This table contains maximum atomic spin moment and maximum gap near the Fermi level of 7 point defects in crystals that contain chlorine, computed at the PBEsol level with SIESTA. Before these calculations, the structures were relaxed with r2SCAN.

| crystal | crystal structure | defect | max. spin moment of an atom (μB) | max. gap near the Fermi level (eV) |
|---|---|---|---|---|
| Rb3Cr2Cl9 | P6_3/mmc | Ta-doped, cell of 28 atoms | 3.20 | 1.0 |
| Cs2NaLaCl6 | Fm-3m | Te-doped, cell of 30 atoms | 0.79 | 3.2 |
| LaClO | P4/nmm | S-doped, cell of 48 atoms | 0.63 | 3.2 |
| Na4AgCl5 | Immm | Se-doped, cell of 30 atoms | 0.35 | 2.3 |
| InCl3 | – | Zn-doped, sheet, cell of 32 atoms | 0.12 | 3.8 |
| Ca2Br3Cl | Pm | Cu-doped, cell of 24 atoms | 0.41 | 3.7 |
| CsRbNi2Cl6 | P-6m2 | Cl vacancy (site 1 of 2), cell of 29 atoms | 1.43 | 0.2 |

The largest maximum gap near the Fermi level in the table is found for Zn-doped InCl3 (3.8 eV), the smallest for the Cl vacancy in CsRbNi2Cl6 (0.2 eV). In general, the maximum gap near the Fermi level is smaller where the maximum atomic spin moment is larger. An exception is seen for Te-doped Cs2NaLaCl6 and Se-doped Na4AgCl5: Te-doped Cs2NaLaCl6 has the larger maximum atomic spin moment of the two (0.79 μB against 0.35 μB), yet its maximum gap near the Fermi level is larger (3.2 eV against 2.3 eV).